Here 11 crystals that contain germanium are compared by their transverse speed of sound and volume per atom, each value calculated with PBE as implemented in the unnamed plane-wave code. Calculations of this kind do not show whether all of these crystals can be made, and some of them exist only on paper.

| crystal | structure | transverse speed of sound (km/s) | volume per atom (Å³) |
|---|---|---|---|
| ZrHfSiGeO8 | I-4 | 3.7 | 10.4 |
| SiGeSn2O8 | Immm | 4.2 | 10.7 |
| MgZnGe4O10 | Amm2 | 3.6 | 11.1 |
| LuNbGe2O8 | I-4m2 | 3.6 | 12.0 |
| Si3GeO8 | C2 | 3.6 | 15.3 |
| HfWSiGe | Pmmm | 2.5 | 16.6 |
| Si6Ge2SnC3 | Cm | 4.3 | 16.9 |
| SiGe | NiAs type | 2.4 | 18.3 |
| ZrHfSiGe | Pmma | 2.1 | 18.6 |
| Na2CdGe | F-43m | 1.8 | 22.2 |
| Zn2SiGeAs4 | I-4 | 2.9 | 22.8 |

Transverse speed of sound and volume per atom tend to move in opposite directions here, a higher transverse speed of sound mostly coming with a smaller volume per atom. Compare Si6Ge2SnC3 with MgZnGe4O10. With 4.3 km/s against 3.6 km/s, Si6Ge2SnC3 has the higher transverse speed of sound, and still its volume per atom is larger: 16.9 Å³ against 11.1 Å³. Splitting the table helps. For the 5 crystals that contain oxygen, the mean transverse speed of sound is 3.7 km/s, and for the remaining ones it is 2.7 km/s. Of all entries, Si6Ge2SnC3 shows the highest transverse speed of sound (4.3 km/s), while Na2CdGe shows the lowest (1.8 km/s).